### Density, mean nearest-neighbour distance and Young's modulus for a set of crystals that contain tantalum

Calculations with PET-OMat-S in UPET provided the density, mean nearest-neighbour distance and Young's modulus of the 12 crystals that contain tantalum in the table.

| crystal | structure | density (g/cm³) | mean nearest-neighbour distance (Å) | Young's modulus (GPa) |
|---|---|---|---|---|
| TaNbW2 | C2/m | 15.57 | 2.78 | 183 |
| Ta3WMo3 | R3m | 14.37 | 2.75 | 222 |
| Ta2WMo2 | Cm | 14.64 | 2.73 | 215 |
| TaInAs | C2 | 10.48 | 2.70 | 113 |
| TaVIr2 | P4/mmm | 17.08 | 2.69 | 313 |
| TaNbRu2 | P2/m | 12.28 | 2.64 | 217 |
| TaGaPt | half-Heusler | 13.29 | 2.62 | 165 |
| TaAlCu2 | P4/mmm | 9.92 | 2.59 | 169 |
| ZrTi2TaSi8 | C222 | 5.48 | 2.58 | 247 |
| TaNb2P3 | Imm2 | 7.91 | 2.54 | 277 |
| Ta3MoSi4 | Pm | 10.29 | 2.53 | 256 |
| Ta4AlInC2 | P-6m2 | 12.17 | 2.37 | 266 |

With 2.78 Å, the mean nearest-neighbour distance of TaNbW2 is the largest in the set. With 2.37 Å, that of Ta4AlInC2 is the smallest. With some exceptions, the crystals with a larger mean nearest-neighbour distance are also those with a higher density. Ta3WMo3 and TaVIr2 do not follow this trend. Ta3WMo3 has the larger mean nearest-neighbour distance (2.75 Å against 2.69 Å), but its density is lower (14.37 g/cm³ against 17.08 g/cm³). A further exception is TaInAs: its mean nearest-neighbour distance of 2.70 Å is larger than that of TaGaPt (2.62 Å), yet its density of 10.48 g/cm³ is lower than that of TaGaPt (13.29 g/cm³). Although the mean nearest-neighbour distance of TaInAs (2.70 Å) is close to that of TaVIr2 (2.69 Å), their density differs markedly: 10.48 g/cm³ against 17.08 g/cm³.